Table of density of states near the Fermi level and net spin moment per atom for crystals that contain vanadium

Here I have collected density of states near the Fermi level and net spin moment per atom for 13 crystals that contain vanadium. All values were calculated with PBE+D3(BJ), using GPAW.

```
crystal            DOS within 0.2 eV of the Fermi level (states/eV per atom)  net moment per atom (μB)
VAlAs2I2 (Cm)                                                          0.295                      0.15
ScVAs2I2 (Cm)                                                          0.307                      0.33
HfVSe4 (P-3m1)                                                         0.362                      0.18
VPSe2S2 (P3m1)                                                         0.369                      0.14
VGaAs2I2 (Cm)                                                          0.415                      0.13
VMoTeS3 (P3m1)                                                         0.416                      0.11
HfVSe4 (P2/m)                                                          0.456                      0.19
ScVAs3I3 (Pm)                                                          0.468                      0.28
VSbAs2Cl2 (P3m1)                                                       0.484                      0.12
VAlTe4 (P-6m2)                                                         0.543                      0.15
ZrHfVTe6 (Cm)                                                          0.586                      0.17
VInTe2Se2 (P-6m2)                                                      0.647                      0.20
VTe2 (CdI2 type)                                                       0.667                      0.24
```

In this table I see no clear relation between net spin moment per atom and density of states near the Fermi level. The largest net spin moment per atom in the table belongs to ScVAs2I2 (0.33 μB), the smallest to VMoTeS3 (0.11 μB).